**Calculated maximum gap near the Fermi level, maximum atomic spin moment and substitution energy of silicon-doped crystals that contain nitrogen**

The table lists the maximum gap near the Fermi level, maximum atomic spin moment and substitution energy of 6 silicon-doped crystals that contain nitrogen. All values come from calculations with PBE in VASP.

```
crystal	crystal structure	defect	max. gap near the Fermi level (eV)	max. spin moment of an atom (μB)	substitution energy (eV)
Na3BN2	P2_1/c	Si-doped, cell of 24 atoms	0.682	0.138	2.3
Mg3BN3	P6_3/mmc	Si-doped, cell of 56 atoms	0.477	0.138	2.7
TiHgN2	P3m1	Si-doped, cell of 36 atoms	0.559	0.106	3.5
Ca2HN	P-3m1	Si-doped, cell of 36 atoms	0.633	0.183	4.4
Zr3Hf3N4O6	Cm	Si-doped, cell of 32 atoms	0.811	0.120	6.1
AlN	wurtzite	Si-doped, cell of 36 atoms	1.629	0.208	8.2
```

As a rule, the substitution energy is higher where the maximum gap near the Fermi level is larger, with some exceptions. Si-doped Na3BN2 runs against this trend. Its maximum gap near the Fermi level is larger than that of Si-doped TiHgN2 (0.682 eV against 0.559 eV), yet its substitution energy is lower (2.3 eV against 3.5 eV).

The defects considered are neutral. Their energies take the pure elements as the reservoir for exchanged atoms.